# Crystals that contain oxygen: net spin moment per atom, band gap and effective electron mass

What follows is a table of net spin moment per atom, band gap and effective electron mass for 6 crystals that contain oxygen, all of it calculated with PBE in VASP 6.6.1.

| crystal | structure | net moment per atom (μB) | band gap (eV) | electron mass (mₑ) |
|---|---|---|---|---|
| ZnCr2O4 | I4_1/amd | 0.0 | 1.35 | 0.920 |
| Cr2PbAs2H2O10 | C2/m | 0.4 | 0.80 | 0.872 |
| NbCrO4 | Imm2 | 0.5 | 0.51 | 1.621 |
| CrFeO3 | R32 | 0.0 | 0.38 | 2.836 |
| ZrHfMo2O8 | P2/m | 0.3 | 0.70 | 0.881 |
| VTeO4 | P2_1/c | 0.2 | 0.37 | 2.445 |

Of all the crystals in the table, CrFeO3 has the largest effective electron mass, 2.836 mₑ. The smallest effective electron mass, 0.872 mₑ, belongs to Cr2PbAs2H2O10. As a rule of thumb, the effective electron mass and the band gap pull in opposite directions here: where the effective electron mass is larger, the band gap tends to be smaller. The tendency does not hold for ZnCr2O4 compared with Cr2PbAs2H2O10. Although the effective electron mass of ZnCr2O4 is larger (0.920 mₑ against 0.872 mₑ), its band gap, 1.35 eV, is larger than the 0.80 eV of Cr2PbAs2H2O10.